Using GPAW with r2SCAN, I calculated the band gap and maximum atomic spin moment of 9 crystals of two elements, and these are the values. All structures come from an earlier relaxation with PBE+D3(BJ). The mean atomic mass is not a calculated result but follows from the formula.

| crystal | structure | band gap (eV) | mean atomic mass (u) | max. spin moment of an atom (μB) |
|---|---|---|---|---|
| VSe2 | CdI2 type | 0.000 | 69.6 | 1.157 |
| VTe2 | CdI2 type | 0.000 | 102.0 | 1.458 |
| NiCl2 | R-3m | 2.207 | 43.2 | 1.598 |
| FeTe | P4/nmm | 0.000 | 91.7 | 2.536 |
| VCl2 | CdI2 type | 2.193 | 40.6 | 2.563 |
| VI2 | CdI2 type | 1.932 | 101.6 | 2.565 |
| VBr2 | CdI2 type | 2.117 | 70.2 | 2.573 |
| CrBr2 | CdI2 type | 0.000 | 70.6 | 3.538 |
| CrBr2 | rutile | 0.000 | 70.6 | 3.549 |

I find no clear link between the maximum atomic spin moment and the mean atomic mass in this set. Taking the 3 crystals that contain bromine separately, I get a mean maximum atomic spin moment of 3.220 μB. The other crystals average 1.980 μB.